For each of 17 crystals of space group R3m that contain phosphorus, we calculated the volume per atom, shear modulus and bulk modulus with PET-OMat-S, using UPET, and the results are collected in the table below.

```
crystal	volume per atom (Å³)	shear modulus (GPa)	bulk modulus (GPa)
ZnRhP2	19.09	5.2	88
Al8SbAs2P5	22.52	40.4	72
Al5Sb3AsP	26.86	31.6	56
In7As3P4	27.79	28.9	53
K4ZnAsP	36.25	7.4	16
Al4SbAs2P	24.37	36.0	63
B2PN	8.80	186.4	216
Ga2AsP	22.30	42.7	66
B7Sb2As2P3	14.25	109.1	127
AlIn4Sb2P3	28.98	23.7	49
GaB4PN4	8.13	177.4	237
Al3GaInP5	21.91	43.6	76
AlGa4P3N2	16.78	54.2	96
AlIn4As3P2	27.08	29.2	54
Al2Ga3As4P	23.11	40.6	65
Y3ZnTlAsP3	31.01	10.7	40
Y3ZnTlAs3P	32.31	9.2	37
```

As a rule, though not without exceptions, the crystals whose bulk modulus is higher have a smaller volume per atom. One exception is worth pointing out: Al8SbAs2P5 has a higher bulk modulus than Ga2AsP (72 GPa against 66 GPa), but its volume per atom is larger, 22.52 Å³ compared with 22.30 Å³. It helps to split the table in two. Of the crystals, 3 contain boron, and their mean volume per atom is 10.39 Å³, whereas the other crystals have a mean of 25.74 Å³. Of all the crystals in the table, K4ZnAsP has the largest volume per atom, at 36.25 Å³, and GaB4PN4 the smallest volume per atom, at 8.13 Å³.